Calculated band gap and ionisation energy for films with (11-20) faces

For 10 films with (11-20) faces I calculated the band gap and ionisation energy with LDA, using SIESTA 5.4.2, and collected the results in the table below. Before these calculations, the structures had been relaxed with a different method, PBEsol.

```json
[
  {"crystal": "Y2ScInN4(11-20)", "crystal structure": "R3m", "film": "5.0 Å", "band gap (eV)": 0.6, "ionisation energy (eV)": 3.5},
  {"crystal": "Si2GeSn(11-20)", "crystal structure": "R3m", "film": "8.1 Å, H-capped", "band gap (eV)": 1.1, "ionisation energy (eV)": 4.6},
  {"crystal": "Ga2AsP(11-20)", "crystal structure": "R3m", "film": "5.9 Å", "band gap (eV)": 0.2, "ionisation energy (eV)": 5.3},
  {"crystal": "Al2AsP(11-20)", "crystal structure": "R3m", "film": "9.9 Å", "band gap (eV)": 0.8, "ionisation energy (eV)": 5.5},
  {"crystal": "GaInP2(11-20)", "crystal structure": "P3m1", "film": "6.0 Å", "band gap (eV)": 1.0, "ionisation energy (eV)": 5.6},
  {"crystal": "CdHgTeS(11-20)", "crystal structure": "R3m", "film": "4.4 Å", "band gap (eV)": 1.8, "ionisation energy (eV)": 5.7},
  {"crystal": "ZnSiN2(11-20)", "crystal structure": "R3m", "film": "6.1 Å", "band gap (eV)": 1.6, "ionisation energy (eV)": 5.8},
  {"crystal": "NaNbO3(11-20)", "crystal structure": "R3c", "film": "5.5 Å", "band gap (eV)": 3.2, "ionisation energy (eV)": 5.9},
  {"crystal": "Zn2Cd3Se2S3(11-20)", "crystal structure": "R3m", "film": "4.1 Å", "band gap (eV)": 2.4, "ionisation energy (eV)": 6.2},
  {"crystal": "ScGaO3(11-20)", "crystal structure": "R3c", "film": "5.2 Å", "band gap (eV)": 2.9, "ionisation energy (eV)": 6.8}
]
```

On the whole, band gap and ionisation energy rise together here. Where the band gap is larger, the ionisation energy is usually higher as well. Si2GeSn(11-20) and Al2AsP(11-20) go against the trend. The band gap is larger for Si2GeSn(11-20) (1.1 eV versus 0.8 eV), but the ionisation energy of Si2GeSn(11-20) (4.6 eV) is lower than that of Al2AsP(11-20) (5.5 eV). Of all the entries, Y2ScInN4(11-20) has the lowest ionisation energy (3.5 eV), while ScGaO3(11-20) has the highest (6.8 eV).